# Point defects in crystals that contain tellurium: maximum shift of a host atom, defect formation energy, maximum gap near the Fermi level and outward shift of the neighbours

The table below gives calculated maximum shift of a host atom, defect formation energy, maximum gap near the Fermi level and outward shift of the neighbours for 7 point defects in crystals that contain tellurium, obtained with PBEsol as implemented in GPAW.

| crystal | crystal structure | defect | max. shift of a host atom (Å) | defect formation energy (eV) | max. gap near the Fermi level (eV) | mean outward shift of neighbours (Å) |
|---|---|---|---|---|---|---|
| Ga4TeSeS2 | – | Ga vacancy (next to 1 Ga, 2 S and 1 Se), sheet, cell of 31 atoms | 1.307 | 2.682 | 1.47 | -0.296 |
| GaTe | – | Te-on-Ga antisite (site 2 of 3), sheet, cell of 36 atoms | 0.827 | 1.429 | 0.49 | 0.355 |
| BiSbTe2Se | – | Te vacancy (site 3 of 4), sheet, cell of 19 atoms | 0.265 | 1.407 | 0.34 | -0.098 |
| ZnTe | P6_3mc | Zn vacancy (site 2 of 2), cell of 31 atoms | 0.261 | 1.343 | 1.27 | -0.172 |
| CsRbTeSe4 | Cm | Te-on-Se antisite (site 2 of 2), cell of 28 atoms | 0.134 | 0.217 | 0.73 | 0.082 |
| BiSbTe3 | – | Bi-on-Sb antisite, sheet, cell of 20 atoms | 0.086 | -0.240 | 0.85 | 0.059 |
| Ge2TeSe | Cm | Se-on-Te antisite (site 1 of 3), cell of 36 atoms | 0.129 | -0.323 | 0.25 | -0.068 |

In most cases, the entries with a higher defect formation energy are also those with a larger maximum shift of a host atom. The trend does not hold for the Bi-on-Sb antisite in BiSbTe3 and the Se-on-Te antisite in Ge2TeSe. Although the Bi-on-Sb antisite in BiSbTe3 has the higher defect formation energy of the two (-0.240 eV versus -0.323 eV), its maximum shift of a host atom of 0.086 Å is smaller than that of the Se-on-Te antisite in Ge2TeSe (0.129 Å).